I calculated the volume per atom, formation energy and density of 6 crystals of space group P-6m2 with PBEsol, using GPAW 26.7.0, and collected the results in the table below.

```
crystal     volume per atom (Å³)  formation energy (eV/atom)  density (g/cm³)
InSb2P3                     25.8                      0.1962             4.85
Ge3Pb                       27.0                      0.1809             6.54
In7P                        24.0                      0.1099             7.22
K2ZnPbAs2                   30.7                     -0.1678             4.51
TaVCo6                      11.1                     -0.2186            10.95
Lu2GaInSe6                  26.3                     -0.9881             6.37
```

The formation energy is highest for InSb2P3, at 0.1962 eV/atom, and lowest for Lu2GaInSe6, at -0.9881 eV/atom. The formation energy and the density do not follow each other in any clear way here.